The following table gives band gap and mean nearest-neighbour distance for 13 crystals that contain magnesium. These are calculated values, obtained with Quantum ESPRESSO 7.5 at the rev-vdW-DF2 level.

\begin{tabular}{lrr}
\hline
crystal & band gap (eV) & mean nearest-neighbour distance (Å) \\
\hline
Li2MgPb (Heusler) & 0.0 & 2.940 \\
MgPbSeS (Pm) & 0.0 & 2.735 \\
Mg2CdGeS4 (Cm) & 0.0 & 2.558 \\
MgSi2 (rutile) & 0.0 & 2.315 \\
MgSn3O4 (Amm2) & 1.0 & 2.115 \\
Mg2Ga2Te2S3 (P-3m1) & 1.1 & 2.450 \\
Mg2Sc2Te2S3 (P-3m1) & 1.5 & 2.557 \\
MgPbO2 (P4/nmm) & 1.8 & 2.164 \\
Mg4Se3S (Pm-3m) & 2.0 & 2.701 \\
Mg2Al2Te2S3 (P-3m1) & 2.0 & 2.439 \\
MgPb3O4 (I4mm) & 2.2 & 2.136 \\
MgSi2GeO6 (R3) & 3.0 & 1.820 \\
Mg2H2O3 (P-3m1) & 3.9 & 1.450 \\
\hline
\end{tabular}

Of the crystals listed, Li2MgPb has the largest mean nearest-neighbour distance (2.940 Å) and Mg2H2O3 the smallest (1.450 Å). There is a general tendency for the band gap to be smaller where the mean nearest-neighbour distance is larger. This does not hold for every pair. Mg4Se3S has the larger mean nearest-neighbour distance (2.701 Å against 2.315 Å for MgSi2), yet its band gap is larger: 2.0 eV against 0.0 eV.